# Density and volume per atom for a set of crystals of space group P-6m2

We calculate the density and volume per atom of 9 crystals of space group P-6m2. We use PET-MAD-S 1.6 and run the calculations in UPET 0.3.1. The table below shows the results. The mean atomic mass is not a calculated result. It follows from the formula alone.

```
crystal    density (g/cm³)  mean atomic mass (u)  volume per atom (Å³)
GaInBi2O6            8.097                    70                  14.3
HfTi3N4              7.842                    47                  10.0
ScTaSbP              7.823                    95                  20.1
Cd2TeSe              6.937                   108                  25.8
Zr2VN3               6.863                    46                  11.1
Cd2BiCl              6.054                   117                  32.2
Ti6InSn              6.025                    65                  17.9
Be3AlBi2P            5.981                    72                  19.9
LiInBiCl             4.614                    92                  32.9
```

The volume per atom ranges from 10.0 Å³ for HfTi3N4 to 32.9 Å³ for LiInBiCl. The volume per atom and the mean atomic mass tend to rise together. A larger volume per atom usually goes with a higher mean atomic mass. An exception is LiInBiCl against Cd2TeSe. Its volume per atom is larger (32.9 Å³ against 25.8 Å³), yet its mean atomic mass is lower (92 u against 108 u). Group the crystals. Those that contain bismuth (4 of them) average 24.8 Å³ in volume per atom. The remaining ones average 17.0 Å³.